This table covers 7 crystals that contain niobium. Listed are mean nearest-neighbour distance and formation energy, calculated at the r2SCAN level with VASP 6.6.1.

```
crystal,mean nearest-neighbour distance (Å),formation energy (eV/atom)
TaNbW5Mo (R3m),2.74,-0.0690
NbWMo (Fmm2),2.73,-0.0668
NbCu6Mo (P-6m2),2.57,0.2676
HfNbSiGe (P2_1/m),2.57,-0.6140
TaNbSe8 (P422),2.57,-0.5773
Hf3Nb3C2N4 (C2/m),2.22,-1.4193
Ba2NbBiO6 (Amm2),2.14,-2.6501
```

The table shows a tendency for mean nearest-neighbour distance to be larger where formation energy is higher. The tendency does not hold for NbCu6Mo and TaNbW5Mo. With formation energy values of 0.2676 eV/atom and −0.0690 eV/atom, the mean nearest-neighbour distance of NbCu6Mo is smaller: 2.57 Å against 2.74 Å. Of the crystals, 3 contain molybdenum. Their formation energy averages 0.0439 eV/atom, against −1.3152 eV/atom for the remainder. NbCu6Mo has the highest formation energy, 0.2676 eV/atom, and Ba2NbBiO6 the lowest, −2.6501 eV/atom. Whether each of these crystals can actually be made is not settled by calculations of this kind. Some of them exist only on paper.